Crystals that contain selenium: calculated densities of states near the Fermi level

We compute the densities of states near the Fermi level of 8 crystals that contain selenium with optB88-vdW, using CP2K, and collect the results in the table below. A preceding relaxation with rev-vdW-DF2 provides the crystal structures used here. The mean atomic mass column reflects the composition only and is not a result of the calculations.

```
crystal,DOS within 0.2 eV of the Fermi level (states/eV per atom),mean atomic mass (u)
Hf2TaSe6 (P-3m1),0.3,112.4
Ti2PtTe4Se2 (P3m1),0.5,106.6
PdSe2 (P6_3/mmc),0.6,88.1
PdSe2 (CdI2 type),0.4,88.1
AlAgSb2Se5 (P3m1),0.1,85.9
Fe2AsPSe6 (Cm),0.7,69.1
TiWSeS3 (P3m1),0.3,67.8
TiMoSe2S2 (P3m1),0.3,61.0
```

No systematic connection between mean atomic mass and density of states near the Fermi level appears in these data.